**Sheets that contain tungsten: layer spacing, band gap and energy above the bulk**

The following table presents calculated values of the layer spacing, band gap and energy above the bulk for 8 sheets that contain tungsten. The calculations were performed in VASP 6.6.1 with PBE+D3(BJ).

| crystal | form | layer spacing (Å) | band gap (eV) | energy above the bulk (J/m²) |
|---|---|---|---|---|
| W5Se4S6 | 2 layers | 6.26 | 1.334 | 0.567 |
| WPI | 3 layers | 6.23 | 0.000 | 1.420 |
| WTeS | 4 layers | 6.50 | 0.000 | 0.874 |
| NbW3Se4S4 | 2 layers | 6.07 | 0.000 | 0.681 |
| WTe2 | 2 layers | 6.87 | 0.000 | 0.591 |
| NbW2SeS5 | 2 layers | 5.99 | 0.000 | 0.628 |
| ReWMo2S8 | 2 layers | 6.03 | 0.000 | 0.594 |
| NbWMoS6 | 2 layers | 5.90 | 0.000 | 0.628 |

Of the crystals in the table, WTe2 has the largest layer spacing (6.87 Å) and NbWMoS6 the smallest (5.90 Å). For the crystals considered here, the layer spacing and the band gap vary largely independently of each other. The 3 crystals that contain niobium have a mean layer spacing of 5.99 Å, against 6.38 Å for the remaining crystals.